The table below lists the distance to the site's neighbours and substitution energy of 12 point defects in crystals that contain hafnium, all calculated with PBE in VASP 6.6.1.

```
crystal   crystal structure                      defect  mean distance to neighbours (Å)  substitution energy (eV)
Hf2CN                P4/mmm   O-doped, cell of 32 atoms                             2.37                      −1.4
HfTiSiC              Pmc2_1   B-doped, cell of 32 atoms                             2.09                      −1.3
HfSiO4             I4_1/amd  Zr-doped, cell of 36 atoms                             2.21                       0.3
Hf2Al3Cu               R-3m  Zn-doped, cell of 24 atoms                             2.60                       0.5
ZrHf                WC type  Mo-doped, cell of 36 atoms                             3.12                       1.1
ZrHfO4                P-4m2  Ti-doped, cell of 24 atoms                             1.89                       1.5
ZrHf2C3               P-3m1   W-doped, cell of 24 atoms                             2.25                       1.6
HfMoCN                 P3m1   P-doped, cell of 36 atoms                             2.40                       2.0
HfTa2C3               P-3m1  Mn-doped, cell of 24 atoms                             2.23                       2.7
HfN               rock salt   H-doped, cell of 32 atoms                             2.25                       2.8
HfWN2                 P-6m2  Pb-doped, cell of 36 atoms                             2.52                       4.3
HfTi2CN2             I4/mmm  Pb-doped, cell of 30 atoms                             2.41                       7.6
```

I could not find any clear connection between the substitution energy and the distance to the site's neighbours in these crystals. The distance to the site's neighbours is largest for Mo-doped ZrHf (3.12 Å) and smallest for Ti-doped ZrHfO4 (1.89 Å).

All defects here are neutral. Their energies are for atoms exchanged with the pure elements.